### Status of the lattice parameter a and Young's modulus calculations for crystals with the zinc-blende structure

Below are the lattice parameter a and Young's modulus for 12 crystals with the zinc-blende structure. I obtained every value from PET-OMat-S calculations run in UPET 0.3.1.

| crystal | a (Å) | Young's modulus (GPa) |
|---|---|---|
| AlN | 4.402 | 308 |
| ZrC | 5.093 | 112 |
| AlP | 5.508 | 120 |
| CuBr | 5.702 | 34 |
| AlAs | 5.733 | 100 |
| SiSn | 6.072 | 89 |
| AlSb | 6.230 | 71 |
| SiPb | 6.299 | 67 |
| GaBi | 6.472 | 47 |
| HgTe | 6.669 | 45 |
| SnPb | 6.852 | 27 |
| CaTe | 7.114 | 8 |

Among these results, CaTe has the lowest Young's modulus (8 GPa) and AlN the highest Young's modulus (308 GPa). I see a general tendency for a larger lattice parameter a to go with a lower Young's modulus.

I note an exception in AlSb compared with CuBr: its lattice parameter a is larger (6.230 Å versus 5.702 Å), while its Young's modulus is higher (71 GPa versus 34 GPa). Replacing one element by the members below it in its group lowers the Young's modulus at every step: AlN 308 GPa, AlP 120 GPa, AlAs 100 GPa, AlSb 71 GPa. I split the table: the mean Young's modulus is 150 GPa for the 4 crystals that contain aluminium and 54 GPa for the remaining ones.